Crystals of space group Cm compared by formation energy, bulk modulus and transverse speed of sound

For 15 crystals of space group Cm, the formation energy, bulk modulus and transverse speed of sound shown below come from calculations with MACE-MPA-0, run in MACE.

```json
[
  {"crystal": "SiGePb", "formation energy (eV/atom)": 0.25, "bulk modulus (GPa)": 46.33, "transverse speed of sound (km/s)": 1.61},
  {"crystal": "MgZn2CdTe4", "formation energy (eV/atom)": -0.58, "bulk modulus (GPa)": 39.74, "transverse speed of sound (km/s)": 1.77},
  {"crystal": "BaSrAlGa7", "formation energy (eV/atom)": -0.43, "bulk modulus (GPa)": 45.16, "transverse speed of sound (km/s)": 2.17},
  {"crystal": "CrFeCo2N4", "formation energy (eV/atom)": -0.11, "bulk modulus (GPa)": 84.49, "transverse speed of sound (km/s)": 2.49},
  {"crystal": "Al3In2As4N", "formation energy (eV/atom)": -0.34, "bulk modulus (GPa)": 74.16, "transverse speed of sound (km/s)": 2.52},
  {"crystal": "Ta3Nb2C5", "formation energy (eV/atom)": -0.24, "bulk modulus (GPa)": 311.61, "transverse speed of sound (km/s)": 2.79},
  {"crystal": "Lu2NbAlO7", "formation energy (eV/atom)": -3.37, "bulk modulus (GPa)": 119.60, "transverse speed of sound (km/s)": 2.80},
  {"crystal": "YGa5N6", "formation energy (eV/atom)": -0.61, "bulk modulus (GPa)": 132.01, "transverse speed of sound (km/s)": 2.91},
  {"crystal": "CoNi4Cu", "formation energy (eV/atom)": 0.03, "bulk modulus (GPa)": 186.23, "transverse speed of sound (km/s)": 3.03},
  {"crystal": "YAl2GaN4", "formation energy (eV/atom)": -1.08, "bulk modulus (GPa)": 149.36, "transverse speed of sound (km/s)": 3.57},
  {"crystal": "ScGa5N6", "formation energy (eV/atom)": -0.69, "bulk modulus (GPa)": 150.65, "transverse speed of sound (km/s)": 3.91},
  {"crystal": "TaNb3N4", "formation energy (eV/atom)": -0.99, "bulk modulus (GPa)": 351.03, "transverse speed of sound (km/s)": 4.01},
  {"crystal": "Sc3AlIn3N7", "formation energy (eV/atom)": -0.83, "bulk modulus (GPa)": 180.68, "transverse speed of sound (km/s)": 4.19},
  {"crystal": "YSc3In2N6", "formation energy (eV/atom)": -1.15, "bulk modulus (GPa)": 165.88, "transverse speed of sound (km/s)": 4.28},
  {"crystal": "Ti5Mo2C3N4", "formation energy (eV/atom)": -1.14, "bulk modulus (GPa)": 299.01, "transverse speed of sound (km/s)": 5.15}
]
```

By and large, the higher the bulk modulus, the higher the transverse speed of sound. The tendency has exceptions, among them Ta3Nb2C5 and ScGa5N6. Although the bulk modulus of Ta3Nb2C5 is higher, at 311.61 GPa against 150.65 GPa, its transverse speed of sound is lower: 2.79 km/s against 3.91 km/s. TaNb3N4 tops the list for bulk modulus with 351.03 GPa, while MgZn2CdTe4 comes last with 39.74 GPa.